Below are the effective electron mass and ionisation energy of 6 sheets that contain sulfur. None of these numbers comes from experiment. They were all calculated in VASP 6.6.1 at the optB86b-vdW level. Keep in mind where the structures come from. They were relaxed earlier with PBE+D3(BJ).

```
crystal          form  electron mass (mₑ)  ionisation energy (eV)
SnS2         3 layers               0.386                   6.796
HfS2         2 layers               0.434                   6.454
ZrS2         2 layers               0.488                   6.495
MoSeS    single layer               0.523                   5.715
WSeS         2 layers               0.640                   5.215
MoS2         3 layers               0.763                   5.463
```

A rough rule holds in this set. A higher ionisation energy tends to come with a smaller effective electron mass. Treat it as a tendency only. Not every pair follows the trend. For ZrS2 the ionisation energy is 6.495 eV and the effective electron mass is 0.488 mₑ. For HfS2 they are 6.454 eV and 0.434 mₑ. So ZrS2 has the higher ionisation energy, but its effective electron mass is larger. Start with the extremes. MoS2 has the largest effective electron mass in the table, at 0.763 mₑ. SnS2 has the smallest, at 0.386 mₑ.